We calculated the minimum direct gaps of 12 crystals that contain magnesium. The method was PBE0. The program was the unnamed code. The results are collected in the table below. Keep in mind how the structures were prepared. They were relaxed earlier with PBE. The average atomic mass is given for reference. It follows from the formula of each crystal.

```
crystal	minimum direct gap (eV)	mean atomic mass (u)
Mg2SiO4 (spinel)	7.378	20.1
MgSiO3 (C2/m)	7.328	20.1
MgSi2SnO7 (C2)	5.883	28.3
Mg3ZnO4 (P4/mmm)	5.715	25.3
Mg3ZnO4 (Pm-3m)	5.656	25.3
MgS (rock salt)	5.430	28.2
Sr2MgWO6 (I4/m)	5.128	47.9
MgS (P6_3mc)	5.111	28.2
La4MgS6O (P6_3mc)	4.654	65.7
Mg2CdO3 (P-3m1)	4.311	34.8
MgSe (rock salt)	4.056	51.6
MgS2 (R-3m)	2.867	29.5
```

Which crystal has the largest minimum direct gap? The answer is Mg2SiO4, with 7.378 eV. The smallest minimum direct gap is found for MgS2, with 2.867 eV. Now compare the mean atomic mass with the minimum direct gap. Crystals with a higher mean atomic mass mostly have a smaller minimum direct gap. This is a tendency, not a strict rule. The trend has exceptions, and La4MgS6O and MgS2 are one example. La4MgS6O has a higher mean atomic mass than MgS2 (65.7 u versus 29.5 u). Still, the minimum direct gap of La4MgS6O is larger (4.654 eV versus 2.867 eV). MgSi2SnO7 and Mg3ZnO4 (Pm-3m) give a further exception. Look first at the mean atomic mass. MgSi2SnO7 has 28.3 u, and Mg3ZnO4 (Pm-3m) has 25.3 u. Now look at the minimum direct gap. MgSi2SnO7 has 5.883 eV, and Mg3ZnO4 (Pm-3m) has 5.656 eV. So the minimum direct gap of MgSi2SnO7 is larger, even though its mean atomic mass is higher. Let us compare averages. The 3 crystals that contain silicon have a mean minimum direct gap of 6.863 eV. The rest have a mean minimum direct gap of 4.770 eV.